Minimum direct gaps for a set of crystals of three elements

Listed below are the minimum direct gaps of 9 crystals of three elements, as calculated with vdW-DF-cx in VASP. All structures were first relaxed with PBE+D3(BJ), and these relaxed structures were used here. No calculation is needed for the mean atomic mass, which follows from the formula alone.

```
crystal	structure	minimum direct gap (eV)	mean atomic mass (u)
WTeSe	P6_3mc	1.371	130.1
WSeS	P-6m2	1.012	98.3
WSeS	P6_3mc	1.721	98.3
WMo3Se8	P-6m2	1.371	92.0
W2SeS3	Cm	1.470	90.5
Mo2Se3S	P3m1	1.222	76.8
GeAsSe	Pnna	1.290	75.5
In2Cd2O5	P-3m1	0.586	59.4
AlB3N4	Imm2	2.761	14.4
```

The largest minimum direct gap in the table belongs to AlB3N4, at 2.761 eV, and the smallest to In2Cd2O5, at 0.586 eV. In this table, minimum direct gap and mean atomic mass show no clear relation.